**Calculated distance to the site's neighbours and maximum gap near the Fermi level of phosphorus-doped crystals**

The table below lists the distance to the site's neighbours and maximum gap near the Fermi level of 15 phosphorus-doped crystals. All values were calculated with r2SCAN+D3(BJ)-ATM in the unnamed code.

```
crystal    crystal structure                                                                defect  mean distance to neighbours (Å)  max. gap near the Fermi level (eV)
BiSbTe2Se                P-1                                             P-doped, cell of 30 atoms                             2.67                                 0.5
SnSe2              CdI2 type                                             P-doped, cell of 27 atoms                             2.57                                 0.2
Sb2Te2Se                R-3m                                             P-doped, cell of 35 atoms                             2.61                                 0.3
AlN              zinc blende                                             P-doped, cell of 54 atoms                             2.16                                 2.8
TiO2                    Pnma                                             P-doped, cell of 24 atoms                             2.39                                 0.4
As2Te3                  R-3m                                             P-doped, cell of 35 atoms                             2.83                                 0.4
Sn2O3                      –                                      P-doped, sheet, cell of 30 atoms                             1.76                                 1.7
Bi2TeI                  R-3m                                             P-doped, cell of 32 atoms                             2.73                                 0.5
AlCdBiTe                 R3m                                             P-doped, cell of 28 atoms                             2.45                                 0.5
MoSe2                    R3m  P-doped, −0.75% biaxial strain in the (0001) plane, cell of 36 atoms                             2.40                                 0.9
MoSeS                    R3m     P-doped, −3% biaxial strain in the (0001) plane, cell of 36 atoms                             2.38                                 1.0
WMo3S8                  Pmm2                                             P-doped, cell of 24 atoms                             2.41                                 0.4
CuBC4N4                P-43m                                             P-doped, cell of 40 atoms                             1.53                                 2.8
Ca3SiO                  Imma                                             P-doped, cell of 40 atoms                             3.32                                 0.4
InSiTe3                P-31m                                             P-doped, cell of 30 atoms                             2.22                                 0.7
```

It can be seen that distance to the site's neighbours and maximum gap near the Fermi level mostly run in opposite directions: the crystals with a larger distance to the site's neighbours usually have a smaller maximum gap near the Fermi level. The trend does not hold everywhere. Compared with P-doped TiO2, P-doped BiSbTe2Se has a larger distance to the site's neighbours (2.67 Å against 2.39 Å), but its maximum gap near the Fermi level is larger (0.5 eV against 0.4 eV). The largest distance to the site's neighbours in the table is found for P-doped Ca3SiO (3.32 Å), and the smallest distance to the site's neighbours for P-doped CuBC4N4 (1.53 Å).